We calculated the lattice parameter a and band gap of 11 crystals of space group I4mm that contain lead with PBE, using GPAW, and the results are given below. Unlike the other columns, the mean atomic mass was fixed by the formula alone.

```json
[
  {"crystal": "LaIrPb3", "mean atomic mass (u)": 191, "a (Å)": 5.00, "band gap (eV)": 0.00},
  {"crystal": "HgPb2Te2Se", "mean atomic mass (u)": 158, "a (Å)": 4.42, "band gap (eV)": 0.00},
  {"crystal": "ZnPb2Te2Se", "mean atomic mass (u)": 136, "a (Å)": 4.44, "band gap (eV)": 0.00},
  {"crystal": "BaNi2GePb", "mean atomic mass (u)": 107, "a (Å)": 4.44, "band gap (eV)": 0.00},
  {"crystal": "CdPb2Te2Se", "mean atomic mass (u)": 143, "a (Å)": 4.47, "band gap (eV)": 0.00},
  {"crystal": "MgPb2Te2Se", "mean atomic mass (u)": 129, "a (Å)": 4.45, "band gap (eV)": 0.27},
  {"crystal": "PbSbBrO2", "mean atomic mass (u)": 88, "a (Å)": 3.92, "band gap (eV)": 1.43},
  {"crystal": "Ti2GePbO6", "mean atomic mass (u)": 47, "a (Å)": 5.36, "band gap (eV)": 1.69},
  {"crystal": "TiSnPb2O6", "mean atomic mass (u)": 68, "a (Å)": 5.48, "band gap (eV)": 2.16},
  {"crystal": "BaTi2PbO6", "mean atomic mass (u)": 54, "a (Å)": 5.50, "band gap (eV)": 2.17},
  {"crystal": "ZrTiPb2O6", "mean atomic mass (u)": 65, "a (Å)": 5.68, "band gap (eV)": 2.28}
]
```

Taken as a group, the 5 crystals that contain oxygen averaged 1.95 eV in band gap, the remaining ones 0.05 eV. Where the band gap was larger, the mean atomic mass was usually lower. One exception was ZrTiPb2O6: its band gap was larger than that of Ti2GePbO6 (2.28 eV against 1.69 eV), yet its mean atomic mass was higher (65 u against 47 u).